The table lists the density of states near the Fermi level and distance to the site's neighbours of 15 cadmium-doped crystals, calculated with r2SCAN in VASP.

| crystal | crystal structure | defect | DOS within 0.4 eV of the Fermi level (states/eV per atom) | mean distance to neighbours (Å) |
|---|---|---|---|---|
| GaInAsN | P3m1 | Cd-doped, cell of 36 atoms | 0.1 | 2.3553 |
| AlIn2Sb2As | P3m1 | Cd-doped, cell of 24 atoms | 0.1 | 2.7536 |
| Zn | hcp | Cd-doped, cell of 36 atoms | 0.2 | 2.7818 |
| TaAlCo2 | Heusler | Cd-doped, cell of 32 atoms | 0.3 | 2.6455 |
| InCuTeS | R3m | Cd-doped, cell of 28 atoms | 0.3 | 2.7362 |
| TiAl6W | C2/m | Cd-doped, cell of 24 atoms | 0.3 | 2.8317 |
| AgAu3 | Cu3Au type | Cd-doped, cell of 32 atoms | 0.3 | 2.9285 |
| NaCu2 | cubic Laves | Cd-doped, cell of 24 atoms | 0.3 | 2.6528 |
| Cu3AsS4 | P-43m | Cd-doped, cell of 32 atoms | 0.3 | 2.5140 |
| LaAl2Ge2 | P-3m1 | Cd-doped, cell of 30 atoms | 0.3 | 2.6908 |
| ScInCu2 | Heusler | Cd-doped, cell of 32 atoms | 0.4 | 2.7498 |
| AlCo | CsCl type | Cd-doped, cell of 32 atoms | 0.4 | 2.5341 |
| AlNi | R-3m | Cd-doped, cell of 32 atoms | 0.5 | 2.6687 |
| ScAl2 | cubic Laves | Cd-doped, cell of 24 atoms | 0.5 | 2.7104 |
| LaScAl4 | Pmma | Cd-doped, cell of 24 atoms | 0.5 | 2.7833 |

Among the listed crystals, distance to the site's neighbours is largest for Cd-doped AgAu3 (2.9285 Å) and smallest for Cd-doped GaInAsN (2.3553 Å). Distance to the site's neighbours varies independently of density of states near the Fermi level across the listed crystals, as far as the table shows. Mean distance to the site's neighbours: 2.5410 Å for the 3 crystals that contain arsenic, 2.7261 Å for the rest.